The table below covers 10 crystals of three elements. For each one it gives the formation energy and refractive index at 193 nm as I computed them with r2SCAN in VASP 6.6.1.

| crystal | structure | formation energy (eV/atom) | refractive index at 193 nm |
|---|---|---|---|
| Fe2CoGe | F-43m | -0.118 | 2.11 |
| CdWSe4 | Pnc2 | -0.246 | 1.86 |
| GaIn3S6 | P1 | -0.746 | 2.32 |
| Ga3InS6 | P1 | -0.795 | 2.51 |
| Ba3P2S8 | P-3m1 | -1.508 | 2.29 |
| SiGe6O8 | F-43m | -1.564 | 2.10 |
| VAgO3 | R-3 | -1.864 | 2.02 |
| TlSbF8 | Amm2 | -2.240 | 1.54 |
| SiGeO4 | I-4 | -2.398 | 1.91 |
| La2CuO4 | I4/mmm | -2.892 | 2.39 |

The formation energy tells you little about the refractive index at 193 nm in this table. I don't see a consistent pattern. The refractive index at 193 nm ranges from 1.54 for TlSbF8 up to 2.51 for Ga3InS6.